Calculations with PET-OMAD-S in UPET gave the mean nearest-neighbour distance and density shown here. The table contains 9 crystals that contain sulfur. The mean atomic mass was taken from the formula, not from the calculations.

```json
[
  {"crystal": "OsSbS", "structure": "P2_1/c", "mean nearest-neighbour distance (Å)": 2.42, "mean atomic mass (u)": 114.7, "density (g/cm³)": 10.390},
  {"crystal": "InBiS2", "structure": "P-6m2", "mean nearest-neighbour distance (Å)": 2.70, "mean atomic mass (u)": 97.0, "density (g/cm³)": 5.840},
  {"crystal": "ZnCdSeS", "structure": "R3m", "mean nearest-neighbour distance (Å)": 2.40, "mean atomic mass (u)": 72.2, "density (g/cm³)": 5.098},
  {"crystal": "Zn4Se3S", "structure": "P4/mmm", "mean nearest-neighbour distance (Å)": 2.55, "mean atomic mass (u)": 66.3, "density (g/cm³)": 6.218},
  {"crystal": "Ge2SnS3", "structure": "Cm", "mean nearest-neighbour distance (Å)": 2.54, "mean atomic mass (u)": 60.0, "density (g/cm³)": 4.715},
  {"crystal": "Mg2SeS", "structure": "Cm", "mean nearest-neighbour distance (Å)": 2.48, "mean atomic mass (u)": 39.9, "density (g/cm³)": 2.730},
  {"crystal": "Na2SO4", "structure": "Fddd", "mean nearest-neighbour distance (Å)": 1.74, "mean atomic mass (u)": 20.3, "density (g/cm³)": 2.640},
  {"crystal": "NaLiSO", "structure": "P3m1", "mean nearest-neighbour distance (Å)": 2.01, "mean atomic mass (u)": 19.5, "density (g/cm³)": 1.997},
  {"crystal": "Li4SO", "structure": "P4/mmm", "mean nearest-neighbour distance (Å)": 2.17, "mean atomic mass (u)": 12.6, "density (g/cm³)": 1.845}
]
```

In most cases, the crystal with the higher density also has the larger mean nearest-neighbour distance. Some pairs break this pattern. OsSbS and InBiS2 go against this tendency. OsSbS has the higher density of the two (10.390 g/cm³ against 5.840 g/cm³). Yet its mean nearest-neighbour distance is smaller (2.42 Å against 2.70 Å). The comparison of ZnCdSeS with Mg2SeS gives another counterexample. For density, the values are 5.098 g/cm³ for ZnCdSeS and 2.730 g/cm³ for Mg2SeS, so the density of ZnCdSeS is higher. For mean nearest-neighbour distance, the values are 2.40 Å for ZnCdSeS and 2.48 Å for Mg2SeS, so the mean nearest-neighbour distance of ZnCdSeS is smaller.